# Crystals that contain bismuth: net spin moment per atom and band gap

We calculated the net spin moment per atom and band gap of 6 crystals that contain bismuth with LAK, using VASP 6.6.1. The results are shown in the table below. We should keep in mind that the mean atomic mass is not a calculated result. It is simply read off from the formula.

\begin{tabular}{lrrrr}
\hline
crystal & structure & net moment per atom (μB) & mean atomic mass (u) & band gap (eV) \\
\hline
BiFeO3 & cubic perovskite & 1.0 & 63 & 0.0 \\
Sr2FeBiO6 & Fm-3m & 0.5 & 54 & 0.2 \\
Sr2RuBiO6 & Fm-3m & 0.3 & 58 & 0.7 \\
KMnBi & P4/nmm & 0.0 & 101 & 0.7 \\
RbMnBi & P4/nmm & 0.0 & 116 & 0.6 \\
CsMnBi & P4/nmm & 0.0 & 132 & 0.6 \\
\hline
\end{tabular}

There is a tendency in the table: where the net spin moment per atom is larger, the mean atomic mass is usually lower. It is a tendency, not a strict law, so some crystals may not follow it. One exception is given by BiFeO3 and Sr2FeBiO6, with values of net spin moment per atom of 1.0 μB and 0.5 μB and values of mean atomic mass of 63 u and 54 u. Here the crystal with the larger net spin moment per atom, BiFeO3, has the higher mean atomic mass.